**Band gap, electron affinity and ionisation energy in a set of films that contain silicon**

The table gives calculated band gap, electron affinity and ionisation energy for 14 films that contain silicon. The calculations were done in GPAW at the PBE0@PBE level. We did not relax the structures in this step. They had already been relaxed with PBE.

| crystal | crystal structure | film | band gap (eV) | electron affinity (eV) | ionisation energy (eV) |
|---|---|---|---|---|---|
| SiGe(110) | zinc blende | 9.9 Å, H-capped | 2.4 | 2.824 | 5.260 |
| SiGeO4(110) | C222_1 | 15.2 Å | 6.6 | 3.454 | 10.043 |
| Si3Ge(11-20) | P3m1 | 7.8 Å, H-capped | 3.0 | 2.572 | 5.544 |
| Y2Si2O7(110) | C2/m | 5.4 Å | 6.1 | 1.698 | 7.824 |
| SiGe5(100) | I-4m2 | 8.1 Å, H-capped | 2.4 | 2.850 | 5.207 |
| SiSe2(110) | I-42d | 10.0 Å | 3.7 | 3.573 | 7.241 |
| Si5Ge(11-20) | P3m1 | 7.8 Å, H-capped | 2.5 | 2.924 | 5.435 |
| MgSiN2(11-20) | P3m1 | 6.2 Å | 3.9 | 2.420 | 6.279 |
| Si2CN4(100) | Aea2 | 8.3 Å | 5.8 | 2.006 | 7.767 |
| ZnSiN2(11-20) | P3m1 | 7.7 Å | 3.2 | 3.413 | 6.605 |
| Si2P2O(010) | Cmc2_1 | 6.4 Å | 2.5 | 3.620 | 6.170 |
| Si5Se2O8(0001) | – | 9 Å, Se at the surface | 4.3 | 3.272 | 7.567 |
| HfSiO4(110) | F-43m | 11.7 Å | 3.3 | 3.866 | 7.206 |
| SiO2(100) | P4_12_12 | 10.2 Å | 4.9 | 3.946 | 8.868 |

Most of the time, the crystals whose ionisation energy is higher are also the ones whose band gap is larger. This does not hold for HfSiO4(110) and MgSiN2(11-20), though: the ionisation energy of HfSiO4(110) is higher (7.206 eV compared with 6.279 eV), yet its band gap is smaller than that of MgSiN2(11-20) (3.3 eV compared with 3.9 eV).